For this report, 9 crystals of space group Cmmm that contain silicon were studied. Their maximum atomic spin moment and formation energy, as calculated with PBE in VASP 6.6.1, are shown in the table.

```
crystal        max. spin moment of an atom (μB)  formation energy (eV/atom)
Nb7Mn3Si8                                   2.7                       -0.42
YFe2ReSi2                                   1.5                       -0.46
La3Co2Ni11Si2                               0.3                       -0.37
ScCrSi3                                     1.1                       -0.25
LuVSi2                                      0.9                       -0.56
ScNiSi3                                     0.0                       -0.62
YNiSi3                                      0.0                       -0.69
LuCoSi3                                     0.0                       -0.64
MgCo4Ni2Si6                                 0.1                       -0.45
```

ScCrSi3 has the highest formation energy in the table (-0.25 eV/atom), while the lowest formation energy belongs to YNiSi3 (-0.69 eV/atom). As a rough trend, the maximum atomic spin moment is larger for crystals whose formation energy is higher. An exception is La3Co2Ni11Si2: its formation energy is higher than that of YFe2ReSi2 (-0.37 eV/atom against -0.46 eV/atom), yet its maximum atomic spin moment is smaller (0.3 μB against 1.5 μB). It should be kept in mind that these calculations cannot tell whether every one of these crystals can be made. Some of them exist only on paper.